**Volume per atom and density of crystals of space group P6_222**

Calculations with PET-MAD-S 1.6+D3(BJ), run in UPET 0.3.1, provide the volume per atom and density of the 10 crystals of space group P6_222 in the table below. The calculations do not produce the mean atomic mass. It follows from the formula.

```
crystal  volume per atom (Å³)  density (g/cm³)  mean atomic mass (u)
CdTe                     30.7            6.489                120.00
ZnTe                     25.4            6.302                 96.49
SnO2                     22.4            3.730                 50.24
ZnSe                     20.2            5.922                 72.18
MoSn2                    19.0            9.698                111.12
ZnS                      17.4            4.639                 48.72
GeO2                     16.3            3.553                 34.88
SiO2                     13.6            2.447                 20.03
WSi2                     13.1           10.177                 80.00
CO2                       8.0            3.045                 14.67
```

As a rule, the volume per atom is larger where the mean atomic mass is higher. Compare WSi2 with ZnS: the mean atomic mass is 80.00 u for WSi2 and 48.72 u for ZnS, while the volume per atom is 13.1 Å³ and 17.4 Å³. So the crystal with the higher mean atomic mass here has the smaller volume per atom. The series ZnS 17.4 Å³, ZnSe 20.2 Å³, ZnTe 25.4 Å³ replaces one element by heavier members of its group, and the volume per atom rises at every step. Of all entries, CdTe has the largest volume per atom, at 30.7 Å³, and CO2 the smallest volume per atom, at 8.0 Å³. Splitting the table, we find a mean volume per atom of 15.1 Å³ for the 4 crystals that contain oxygen and of 21.0 Å³ for all others.